The table lists the density, basal-plane product of resistivity and mean free path and volume per atom of 7 crystals of two elements, calculated with PBEsol in VASP.

| crystal | density (g/cm³) | basal-plane product of resistivity and mean free path (×10⁻¹⁶ Ω m²) | volume per atom (Å³) |
|---|---|---|---|
| VNi3 (I4/mmm) | 8.758 | 11.7 | 10.8 |
| NiCu3 (I4/mmm) | 9.367 | 8.5 | 11.1 |
| TaMo (P4/mmm) | 14.020 | 6.8 | 16.4 |
| MgRu (WC type) | 6.954 | 6.6 | 15.0 |
| Ta3W2 (I4/mmm) | 18.046 | 5.5 | 16.8 |
| PtRu (P-6m2) | 17.301 | 4.5 | 14.2 |
| TaNb3 (P4/mmm) | 10.896 | 4.2 | 17.5 |

VNi3 has the largest basal-plane product of resistivity and mean free path in the table, 11.7 ×10⁻¹⁶ Ω m², and TaNb3 the smallest, 4.2 ×10⁻¹⁶ Ω m². Where the volume per atom is larger, the basal-plane product of resistivity and mean free path tends to be smaller. TaMo goes against this: its volume per atom is larger than that of PtRu (16.4 Å³ against 14.2 Å³), yet its basal-plane product of resistivity and mean free path is larger (6.8 ×10⁻¹⁶ Ω m² against 4.5 ×10⁻¹⁶ Ω m²). Averaged over the 3 crystals that contain tantalum, the basal-plane product of resistivity and mean free path is 5.5 ×10⁻¹⁶ Ω m², against 7.8 ×10⁻¹⁶ Ω m² for the remainder.